This table covers 11 arsenic-doped crystals. For each it gives substitution energy, maximum gap near the Fermi level and change in volume per atom, as calculated with r2SCAN using GPAW.

| crystal | crystal structure | defect | substitution energy (eV) | max. gap near the Fermi level (eV) | change in volume (%) |
|---|---|---|---|---|---|
| Li2Cu2TeSe | P4mm | As-doped, cell of 24 atoms | 0.41 | 1.2 | −2.60 |
| MgZnTe2 | P-4m2 | As-doped, cell of 32 atoms | 1.80 | 2.0 | −1.47 |
| Ge2TeSe | R3m | As-doped, cell of 28 atoms | 0.48 | 0.4 | −1.43 |
| Si7Ge | P-43m | As-doped, cell of 32 atoms | 0.43 | 0.4 | −0.34 |
| Si5Ge2 | Imm2 | As-doped, cell of 28 atoms | 0.50 | 0.3 | −0.30 |
| Ru4Si3Ge | R3 | As-doped, cell of 32 atoms | 0.56 | 0.2 | 0.35 |
| Li2Se | antifluorite | As-doped, cell of 48 atoms | 3.31 | 2.9 | 0.40 |
| Zn5CdS6 | P3m1 | As-doped, cell of 36 atoms | 2.58 | 2.0 | 0.58 |
| ZnS | zinc blende | As-doped, cell of 32 atoms | 2.85 | 2.4 | 0.86 |
| Si5Ge7 | R3 | As-doped, cell of 24 atoms | 0.54 | 0.4 | 1.03 |
| GeC | zinc blende | As-doped, cell of 32 atoms | 2.61 | 1.2 | 4.38 |

The change in volume per atom is largest for As-doped GeC (4.38 %) and smallest for As-doped Li2Cu2TeSe (−2.60 %). The change in volume per atom and the substitution energy tend to go together. A larger change in volume per atom usually comes with a higher substitution energy. This does not hold for As-doped Si5Ge2 and As-doped MgZnTe2. As-doped Si5Ge2 has the larger change in volume per atom of the two, −0.30 % against −1.47 %. Its substitution energy of 0.50 eV is lower than the 1.80 eV of As-doped MgZnTe2. As-doped Si5Ge7 against As-doped Li2Se is a further exception. For As-doped Si5Ge7 the change in volume per atom is 1.03 %, for As-doped Li2Se it is 0.40 %, so As-doped Si5Ge7 has the larger change in volume per atom. The substitution energy of As-doped Si5Ge7 is 0.54 eV, which is lower than 3.31 eV.

The energies are for neutral defects. The reference for exchanged atoms is the pure elements.